**Volume per atom and minimum direct gap of crystals of two elements**

The table below lists the volume per atom and minimum direct gap of 6 crystals of two elements, calculated with TM in VASP. Keep in mind that the mean atomic mass comes straight from the formula, not from the calculations.

| crystal | structure | mean atomic mass (u) | volume per atom (Å³) | minimum direct gap (eV) |
|---|---|---|---|---|
| AlSb | wurtzite | 74.4 | 28.973 | 1.19 |
| Au2Se | Pn-3m | 157.6 | 27.785 | 1.96 |
| SrO | P6_3/mmc | 51.8 | 20.430 | 2.28 |
| BP | R-3m | 20.9 | 11.510 | 2.45 |
| AlN | P4_2/mnm | 20.5 | 10.811 | 3.91 |
| BN | zinc blende | 12.4 | 5.875 | 9.13 |

The crystal that comes first by minimum direct gap comes last by volume per atom, and so on down the whole table. The largest volume per atom belongs to AlSb, and the smallest to BN.